**On the maximum atomic spin moments of crystals of space group P2/m**

Using VASP with LDA, the maximum atomic spin moments were computed for 8 crystals of space group P2/m. The table below summarises the results. The crystal structures had been relaxed with rVV10 before these calculations were made. The mean atomic mass did not come from the calculations. It was obtained directly from the formula of each crystal.

```json
[
  {"crystal": "ZrMoS4", "max. spin moment of an atom (μB)": 0.000, "mean atomic mass (u)": 52.6},
  {"crystal": "Zr2MoSnTe8", "max. spin moment of an atom (μB)": 0.014, "mean atomic mass (u)": 118.2},
  {"crystal": "VSnAs2Cl2", "max. spin moment of an atom (μB)": 0.515, "mean atomic mass (u)": 65.1},
  {"crystal": "VSnSe4", "max. spin moment of an atom (μB)": 0.602, "mean atomic mass (u)": 80.9},
  {"crystal": "VSnS4", "max. spin moment of an atom (μB)": 0.712, "mean atomic mass (u)": 49.6},
  {"crystal": "VSnTe4", "max. spin moment of an atom (μB)": 0.780, "mean atomic mass (u)": 113.3},
  {"crystal": "TiFeTe4", "max. spin moment of an atom (μB)": 1.543, "mean atomic mass (u)": 102.4},
  {"crystal": "CrPtS4", "max. spin moment of an atom (μB)": 2.445, "mean atomic mass (u)": 62.6}
]
```

Across these crystals, the maximum atomic spin moment varied without any evident pattern with respect to the mean atomic mass. The series VSnS4 0.712 μB, VSnSe4 0.602 μB, VSnTe4 0.780 μB differed only in one element, taken from successive rows of the same group, yet the maximum atomic spin moment went up at some steps and down at others. The 5 crystals that contain tin had a mean maximum atomic spin moment of 0.525 μB, compared with 1.329 μB for the others.